### Crystals that contain nickel and their formation energy and mean nearest-neighbour distance

The following table gathers calculated formation energy and mean nearest-neighbour distance for 12 crystals that contain nickel. The calculations were performed in VASP at the LDA level. The mean atomic mass is not a result of the calculations but follows directly from the chemical formula.

<table>
<tr><th>crystal</th><th>formation energy (eV/atom)</th><th>mean atomic mass (u)</th><th>mean nearest-neighbour distance (Å)</th></tr>
<tr><td>Ni4B3 (C2/c)</td><td>-0.347</td><td>38.17</td><td>1.954</td></tr>
<tr><td>Co3Ni2Si10 (C2/m)</td><td>-0.591</td><td>38.34</td><td>2.277</td></tr>
<tr><td>LiNiCu2 (P4/mmm)</td><td>-0.020</td><td>48.18</td><td>2.455</td></tr>
<tr><td>NiRu3Si8 (Cmmm)</td><td>-0.369</td><td>48.88</td><td>2.354</td></tr>
<tr><td>NiCu (CsCl type)</td><td>0.079</td><td>61.12</td><td>2.389</td></tr>
<tr><td>Zr2NiRuSi2 (R-3m)</td><td>-0.391</td><td>66.40</td><td>2.486</td></tr>
<tr><td>SrNiSnH (P4/nmm)</td><td>-0.524</td><td>66.51</td><td>2.459</td></tr>
<tr><td>NiAs2 (C2/c)</td><td>-0.172</td><td>69.51</td><td>2.266</td></tr>
<tr><td>Ni3Pd (Cu3Au type)</td><td>0.045</td><td>70.62</td><td>2.510</td></tr>
<tr><td>NbNiGe (P6_3mc)</td><td>-0.480</td><td>74.74</td><td>2.449</td></tr>
<tr><td>LaNi2Ge2 (I4/mmm)</td><td>-0.741</td><td>80.31</td><td>2.514</td></tr>
<tr><td>ZnNiPt2 (C2/m)</td><td>-0.262</td><td>128.56</td><td>2.606</td></tr>
</table>

A higher mean atomic mass tends to accompany a larger mean nearest-neighbour distance in this table. Compare NiAs2 with LiNiCu2: the mean atomic mass is higher for NiAs2 (69.51 u, against 48.18 u), whereas the mean nearest-neighbour distance is smaller (2.266 Å, against 2.455 Å). The extremes of mean nearest-neighbour distance are found in ZnNiPt2 (2.606 Å) and Ni4B3 (1.954 Å).